Crystals of two elements: volume per atom and density

Below are 10 crystals of two elements. The columns give their volume per atom and density. These values come from PBE+D2 calculations in VASP. The mean atomic mass is a property of the formula. The calculations do not produce it.

```json
[
  {"crystal": "MgS (rock salt)", "volume per atom (Å³)": 17.37, "mean atomic mass (u)": 28, "density (g/cm³)": 2.7},
  {"crystal": "AlCl (rock salt)", "volume per atom (Å³)": 27.77, "mean atomic mass (u)": 31, "density (g/cm³)": 1.9},
  {"crystal": "CoO (WC type)", "volume per atom (Å³)": 9.20, "mean atomic mass (u)": 37, "density (g/cm³)": 6.8},
  {"crystal": "CoO (zinc blende)", "volume per atom (Å³)": 11.19, "mean atomic mass (u)": 37, "density (g/cm³)": 5.6},
  {"crystal": "MoS2 (R-3m)", "volume per atom (Å³)": 18.09, "mean atomic mass (u)": 53, "density (g/cm³)": 4.9},
  {"crystal": "GaAs (Amm2)", "volume per atom (Å³)": 30.09, "mean atomic mass (u)": 72, "density (g/cm³)": 4.0},
  {"crystal": "CaIn (CsCl type)", "volume per atom (Å³)": 26.91, "mean atomic mass (u)": 77, "density (g/cm³)": 4.8},
  {"crystal": "TmS (rock salt)", "volume per atom (Å³)": 18.76, "mean atomic mass (u)": 100, "density (g/cm³)": 8.9},
  {"crystal": "HoSe (rock salt)", "volume per atom (Å³)": 21.01, "mean atomic mass (u)": 122, "density (g/cm³)": 9.6},
  {"crystal": "LuSe (rock salt)", "volume per atom (Å³)": 19.62, "mean atomic mass (u)": 127, "density (g/cm³)": 10.7}
]
```

The mean atomic mass mostly grows with the density. A few crystals may break this pattern. CoO (WC type) and CaIn go against this tendency. CoO (WC type) has the higher density, 6.8 g/cm³ against 4.8 g/cm³. Yet its mean atomic mass is lower, 37 u against 77 u. The atoms of CaIn are heavier than those of CoO (WC type). Yet CaIn is the less dense of the two. Its atoms take up more room, with 26.91 Å³ per atom against 9.20 Å³. Density is the mean atomic mass over the volume per atom. So the larger volume explains the result. Of all crystals here, LuSe has the highest density. Its value is 10.7 g/cm³. The lowest density is that of AlCl, at 1.9 g/cm³.